The surface energy and band gap of 19 films with (11-20) faces that contain arsenic were computed in VASP at the PBE level and are listed here.

| crystal | crystal structure | film | surface energy (J/m²) | band gap (eV) |
|---|---|---|---|---|
| AgBiAsI(11-20) | P3m1 | 8.5 Å | 0.24 | 0.6 |
| Mg2AsI(11-20) | R3m | 8.8 Å | 0.25 | 1.3 |
| NiSnAs2(11-20) | R3m | 8.0 Å | 0.26 | 0.0 |
| GaInAs2(11-20) | P3m1 | 4.2 Å | 0.33 | 1.8 |
| In3AsPN(11-20) | P3m1 | 8.1 Å | 0.33 | 0.6 |
| GaIn2Sb2As(11-20) | P3m1 | 9.0 Å | 0.36 | 0.8 |
| AlGa3Sb2As2(11-20) | P3m1 | 10.5 Å | 0.40 | 0.9 |
| Ga2SbAs(11-20) | R3m | 10.6 Å | 0.45 | 0.5 |
| Ga4InAs5(11-20) | R3m | 8.3 Å | 0.49 | 1.0 |
| Al4SbAs3(11-20) | R3m | 4.1 Å | 0.50 | 1.8 |
| Al2BAs3(11-20) | P3m1 | 7.7 Å | 0.52 | 0.8 |
| As(11-20) | R-3m | 5.7 Å | 0.53 | 0.0 |
| CaCd2As2(11-20) | P-3m1 | 4.5 Å | 0.54 | 1.1 |
| AlGaInAs3(11-20) | P3m1 | 6.3 Å | 0.56 | 0.5 |
| Al5As4P(11-20) | R3m | 4.0 Å | 0.58 | 2.0 |
| Al4GaSbAs4(11-20) | R3m | 8.3 Å | 0.58 | 1.0 |
| BeGeAs2(11-20) | R3m | 5.8 Å | 0.72 | 0.0 |
| CaGa2As2(11-20) | R-3m | 6.1 Å | 0.74 | 0.0 |
| TiMnSbAs(11-20) | P3m1 | 7.5 Å | 1.01 | 0.0 |

Of all entries, TiMnSbAs(11-20) reaches the highest surface energy (1.01 J/m²) and AgBiAsI(11-20) the lowest (0.24 J/m²). The band gap does not follow the surface energy in any clear way here. As(11-20) and CaCd2As2(11-20) have nearly the same surface energy, 0.53 J/m² and 0.54 J/m², but clearly different band gaps: 0.0 eV and 1.1 eV.